This page collects the calculated elastic constant C13, transverse speed of sound and formation energy of 9 crystals of space group I4/m, obtained with SevenNet-0 in SevenNet 0.13.0. Mean atomic mass is fixed by the formula and is not a result of the calculations.

```
crystal	C13 (GPa)	transverse speed of sound (km/s)	mean atomic mass (u)	formation energy (eV/atom)
Ni2Pt12Ru	208	1.58	170.6	-0.0014
FeNi2Pt12	207	1.53	167.6	-0.0305
Sr2LiRuO6	79	2.49	37.9	-1.9150
TaAg4	107	1.31	122.5	0.3175
Cd4HgO5	109	2.06	73.0	-0.8708
Ni2CuPt12	201	1.54	168.1	-0.0355
HfTi4N4	140	4.02	47.3	-1.6625
TaPt4	232	1.43	192.3	-0.6047
Sr2CuTeO6	84	2.19	46.2	-1.8385
```

- TaPt4 tops the table in elastic constant C13 with 232 GPa, while Sr2LiRuO6 is at the bottom with 79 GPa.
- Where the mean atomic mass is higher, the elastic constant C13 is usually higher too.
- Not all crystals follow this. TaAg4 has a higher mean atomic mass than HfTi4N4 (122.5 u against 47.3 u) but a lower elastic constant C13 (107 GPa against 140 GPa).
- Crystals that contain platinum (4 in the table) average 212 GPa in elastic constant C13, the rest 104 GPa.